**Bulk moduli of crystals of three elements**

The table lists the bulk moduli of 10 crystals of three elements, calculated with GFN1-xTB in tblite. The mean atomic mass in the table is not a result of the calculations. It follows directly from the chemical formula.

```
crystal	structure	bulk modulus (GPa)	mean atomic mass (u)
B2PN	Amm2	169.17	16.65
B2PN	Pmn2_1	229.79	16.65
TiSi4C5	R3m	192.27	22.03
Ti4CN3	C2/m	243.45	30.69
Si5SnC2	Amm2	114.78	35.39
Al5InP6	Cm	68.90	36.30
AlGa2P3	Imm2	69.30	43.23
AlInP2	P3m1	68.53	50.94
Ga8As3P5	Pm	64.48	58.59
In3BP4	P-43m	79.04	59.90
```

On the whole, the bulk modulus and the mean atomic mass move in opposite directions, with a higher bulk modulus mostly matching a lower mean atomic mass. A departure from this pattern appears for Ti4CN3 and B2PN (Amm2). The bulk modulus is higher for Ti4CN3 (243.45 GPa) than for B2PN (Amm2) (169.17 GPa), yet the mean atomic mass is higher for Ti4CN3 (30.69 u) than for B2PN (Amm2) (16.65 u). Of all crystals listed, Ti4CN3 has the highest bulk modulus (243.45 GPa), while Ga8As3P5 has the lowest bulk modulus (64.48 GPa). A mean bulk modulus of 214.14 GPa is found for the 3 crystals that contain nitrogen, while the other crystals average 93.90 GPa.